# Point defects in crystals that contain carbon and their maximum shift of a host atom, defect formation energy and outward shift of the neighbours

UPET calculations with PET-OMat-S supplied the maximum shift of a host atom, defect formation energy and outward shift of the neighbours of the 11 point defects in crystals that contain carbon tabulated below.

```
crystal,crystal structure,defect,max. shift of a host atom (Å),defect formation energy (eV),mean outward shift of neighbours (Å)
Si7C,Cm,"C-on-Si antisite (site 6 of 7), cell of 32 atoms",0.7,2.58,-0.03
WSiC2,P6_3mc,"C vacancy (4-fold site), cell of 31 atoms",0.5,0.30,0.02
Si2GeC,P-4m2,"Ge vacancy, cell of 31 atoms",0.5,-1.20,-0.24
Si3GeSnC3,R3m,"Si vacancy (site 3 of 3), cell of 31 atoms",0.4,-0.41,0.09
Si2Ge3C,P3m1,"C-on-Si antisite (site 1 of 2), cell of 24 atoms",0.3,1.17,-0.28
LaNi2B2C,I4/mmm,"Ni-on-B antisite, cell of 30 atoms",0.3,1.77,0.27
NbSiC2,P6_3mc,"Si-on-Nb antisite, cell of 32 atoms",0.2,-0.11,-0.17
TiTa2Nb2C5,Cm,"C vacancy (site 1 of 5), cell of 29 atoms",0.1,0.28,0.10
Zr4HfC2N3,R3m,"Zr vacancy (site 1 of 4), cell of 29 atoms",0.1,5.15,0.11
NbMoC2,P-3m1,"Nb-on-Mo antisite, cell of 36 atoms",0.1,-0.33,0.03
MgNi3C,Pm-3m,"Mg vacancy, cell of 34 atoms",0.0,2.10,-0.03
```

In this set the defect formation energy is highest for the Zr vacancy in Zr4HfC2N3 (5.15 eV) and lowest for the Ge vacancy in Si2GeC (-1.20 eV). In this set, the outward shift of the neighbours does not follow the defect formation energy in any recognizable way. A mean defect formation energy of -0.15 eV holds for the 3 crystals that contain germanium. For the remaining crystals it is 1.47 eV.